**Calculated ionisation energy, electron affinity and minimum direct gap for films with (010) faces that contain oxygen**

We calculate the ionisation energy, electron affinity and minimum direct gap of 7 films with (010) faces that contain oxygen with RPBE in SIESTA and collect the values in the table below. A relaxation with PBEsol provides the crystal structures used here.

<table>
<tr><th>crystal</th><th>crystal structure</th><th>film</th><th>ionisation energy (eV)</th><th>electron affinity (eV)</th><th>minimum direct gap (eV)</th></tr>
<tr><td>PbSO3(010)</td><td>P2_1/m</td><td>5.3 Å</td><td>5.91</td><td>2.5</td><td>3.53</td></tr>
<tr><td>HfSnO4(010)</td><td>P2_1/m</td><td>6.9 Å</td><td>6.55</td><td>3.7</td><td>2.93</td></tr>
<tr><td>TiO2(010)</td><td>P2_1/c</td><td>9.7 Å</td><td>3.71</td><td>1.7</td><td>2.00</td></tr>
<tr><td>AlInO3(010)</td><td>Cc</td><td>12.1 Å</td><td>6.37</td><td>4.1</td><td>2.25</td></tr>
<tr><td>MgZn3O4(010)</td><td>Cm</td><td>4.9 Å</td><td>5.31</td><td>3.1</td><td>2.21</td></tr>
<tr><td>NbGaO4(010)</td><td>Cmmm</td><td>13.4 Å</td><td>6.97</td><td>5.1</td><td>1.86</td></tr>
<tr><td>NbVO5(010)</td><td>Cm</td><td>5.6 Å</td><td>6.20</td><td>4.4</td><td>1.88</td></tr>
</table>

NbGaO4(010) has the largest electron affinity in the table, 5.1 eV, and TiO2(010) the smallest, 1.7 eV. In most pairs of crystals, the one with the higher ionisation energy also has the larger electron affinity. Compare HfSnO4(010) with NbVO5(010): HfSnO4(010) has the higher ionisation energy (6.55 eV versus 6.20 eV) but the smaller electron affinity (3.7 eV versus 4.4 eV).